r2SCAN calculations with the unnamed plane-wave code were performed for 16 crystals that contain indium, and the resulting density, effective hole mass and formation energy are given in the table.

| crystal | density (g/cm³) | hole mass (mₑ) | formation energy (eV/atom) |
|---|---|---|---|
| In4SiSnO10 (Amm2) | 6.0 | 2.747 | −1.93 |
| In2TeS2 (I4_1md) | 4.3 | 2.206 | −0.66 |
| Sc2Zn2GaInO8 (Cm) | 5.2 | 1.969 | −2.41 |
| In2Ge2O7 (C2/m) | 5.7 | 1.384 | −1.84 |
| Mg3In2O5F2 (I4/mmm) | 4.4 | 0.758 | −2.15 |
| Al2Ga3InN6 (Cm) | 5.5 | 0.658 | −0.84 |
| Sc2AlInN4 (R-3m) | 5.5 | 0.652 | −1.34 |
| Sc2Al2InN5 (R3m) | 5.3 | 0.648 | −1.32 |
| Sc5InN6 (C2/m) | 5.1 | 0.417 | −1.80 |
| AlGaInP3 (P6_3mc) | 3.8 | 0.327 | −0.51 |
| AlGaIn4N6 (Cm) | 6.4 | 0.276 | −0.40 |
| GaIn5P6 (P31m) | 4.6 | 0.220 | −0.39 |
| Al3Ga2InSb4P2 (C2) | 4.6 | 0.168 | −0.32 |
| AlGaInAs3 (Cc) | 4.9 | 0.158 | −0.48 |
| AlGaInAs3 (Cm) | 4.9 | 0.154 | −0.48 |
| Al4GaIn5Sb8As2 (C2) | 5.1 | 0.108 | −0.27 |

The effective hole masses range from 0.108 mₑ for Al4GaIn5Sb8As2 to 2.747 mₑ for In4SiSnO10. A broad inverse correlation between formation energy and effective hole mass is observed, with a higher formation energy mostly going together with a smaller effective hole mass. One counterexample is found in In2TeS2, whose formation energy is higher than that of Sc5InN6 (−0.66 eV/atom against −1.80 eV/atom) while its effective hole mass is larger (2.206 mₑ against 0.417 mₑ). The trend is also broken by GaIn5P6 and AlGaInAs3 (Cm), since the formation energy of GaIn5P6 (−0.39 eV/atom) is higher than that of AlGaInAs3 (Cm) (−0.48 eV/atom), while the effective hole mass of GaIn5P6 (0.220 mₑ) is larger than that of AlGaInAs3 (Cm) (0.154 mₑ).